Table of electron affinity, ionisation energy and band gap for films that contain arsenic

The calculations covered 10 films that contain arsenic. They were done in SIESTA 5.4.2 with PBEsol+D3(BJ). The table records the electron affinity, ionisation energy and band gap for each. We did not relax the structures here. That had been done earlier with PBE.

| crystal | crystal structure | film | electron affinity (eV) | ionisation energy (eV) | band gap (eV) |
|---|---|---|---|---|---|
| AlAs(110) | zinc blende | 4.1 Å | 3.6 | 5.6 | 1.96 |
| Al3Ga2Sb4As(11-20) | R3m | 4.3 Å | 3.6 | 5.0 | 1.43 |
| GaInAsP(11-20) | R3m | 8.3 Å | 3.8 | 5.1 | 1.27 |
| AlInAs2(11-20) | R3m | 8.4 Å | 3.9 | 5.1 | 1.25 |
| In5As2P3(11-20) | R3m | 8.6 Å | 3.9 | 5.0 | 1.14 |
| B2SbAs(11-20) | P3m1 | 3.6 Å | 4.2 | 5.2 | 1.00 |
| Al3GaAs3P(010) | Cm | 10.0 Å | 4.5 | 5.3 | 0.80 |
| MgSnAs2(110) | I-42d | 6.5 Å | 4.6 | 5.1 | 0.49 |
| Ga3Sb2As(010) | Imm2 | 12.9 Å | 4.1 | 4.5 | 0.37 |
| GaIn2SbAs2(010) | Imm2 | 19.6 Å | 4.2 | 4.5 | 0.27 |

A larger band gap generally went with a smaller electron affinity. This was a tendency, not a strict rule. Compare Al3GaAs3P(010) with Ga3Sb2As(010). The band gap of Al3GaAs3P(010) was 0.80 eV, that of Ga3Sb2As(010) was 0.37 eV. The electron affinity came to 4.5 eV and 4.1 eV. So the electron affinity of Al3GaAs3P(010) was larger, against the tendency.

Likewise, MgSnAs2(110) did not follow the pattern when set against GaIn2SbAs2(010). Its band gap was larger: 0.49 eV compared with 0.27 eV. Its electron affinity was nevertheless larger: 4.6 eV compared with 4.2 eV. AlAs(110) had the largest band gap in the table, 1.96 eV. GaIn2SbAs2(010) had the smallest, 0.27 eV.